The values below were calculated, not measured. They cover mean nearest-neighbour distance and surface energy for 11 films with (010) faces that contain phosphorus and were obtained with PET-OMat-S in UPET 0.3.1.

```
crystal         crystal structure    film  mean nearest-neighbour distance (Å)  surface energy (J/m²)
TaNb3AsP3(010)                 Cm   6.7 Å                                2.489                    2.4
MnCoP2(010)                Pmn2_1  15.3 Å                                2.246                    2.2
TaNbP2(010)                    Pc   4.7 Å                                2.511                    2.0
TaNbAsP(010)                 Imm2   3.4 Å                                2.462                    1.8
ScMnNi2P2(010)             Pmc2_1   6.9 Å                                2.332                    1.6
B4PN3(010)                     Cm   4.1 Å                                1.561                    1.5
Ni2AsP(010)                  C2/m   7.0 Å                                2.236                    1.0
AlGa2P3(010)                 Imm2   5.8 Å                                2.355                    0.8
Sr3P4(010)                   Fdd2   8.6 Å                                2.586                    0.5
Ga3Sb2P(010)                 Imm2   6.2 Å                                2.501                    0.5
Ni3P2Cl2(010)                C2/m   7.9 Å                                2.189                    0.4
```

No clear relation between surface energy and mean nearest-neighbour distance was found in this table. Of the crystals listed, 3 contain niobium. Their mean surface energy was 2.1 J/m², that of the others 1.1 J/m².